Calculations with PBEsol, run in GPAW, supplied the density and minimum optical phonon frequency of the 9 crystals that contain nitrogen collected in the table below.

| crystal | structure | density (g/cm³) | min. optical phonon at Γ (cm⁻¹) |
|---|---|---|---|
| Zr3N | R-3c | 6.78 | 108.46 |
| LuCuBrN | P3m1 | 7.73 | -40.47 |
| CdCN2 | R-3m | 4.89 | 192.73 |
| WN | wurtzite | 14.23 | 83.93 |
| TaNbN2 | Pmm2 | 11.79 | 208.89 |
| YAl2N3 | P3m1 | 4.01 | 76.42 |
| GaBPN | P3m1 | 4.37 | 153.68 |
| TaNb2VN4 | Pmm2 | 9.72 | 185.22 |
| GaN | wurtzite | 5.88 | 132.88 |

The highest density in the table belongs to WN, at 14.23 g/cm³, while YAl2N3 sits at the other end with 4.01 g/cm³. The density and the minimum optical phonon frequency show no clear connection in this table.

Wherever the phonon frequencies in the table drop below zero, the negative value marks an imaginary frequency, so the structure in this form is not a stable one. Calculations of this kind cannot tell whether all of these crystals can actually be made, and some of them exist only on paper.